# Films with (110) faces: electron affinity and band gap

Listed below are the electron affinity and band gap of 9 films with (110) faces, as calculated with r2SCAN in GPAW. The geometries come from an earlier relaxation with LDA.

```
crystal,crystal structure,film,electron affinity (eV),band gap (eV)
GaAs(110),Pa-3,12.2 Å,4.328,0.478
Ga3In2N5(110),–,"8 Å, In at the surface",4.392,0.283
GaCuSe2(110),I-42d,7.8 Å,3.747,1.494
MgO(110),–,"8 Å, Mg at the surface",2.162,3.528
SiO2(110),rutile,14.7 Å,3.438,4.766
Ta2O5(110),Cmmm,11.0 Å,3.893,2.887
ZnSe(110),zinc blende,11.8 Å,3.437,2.442
Mg3Cd2O5(110),–,"8 Å, Cd at the surface",4.063,1.315
GaN(110),–,"8 Å, Ga at the surface",3.851,2.111
```

On the whole, band gap and electron affinity move in opposite directions: where the band gap is larger, the electron affinity tends to be smaller. Not every pair follows this. Ta2O5(110) has a larger band gap than GaCuSe2(110), 2.887 eV against 1.494 eV, yet its electron affinity is larger: 3.893 eV against 3.747 eV. The largest band gap in the table belongs to SiO2(110), at 4.766 eV, and the smallest to Ga3In2N5(110), at 0.283 eV.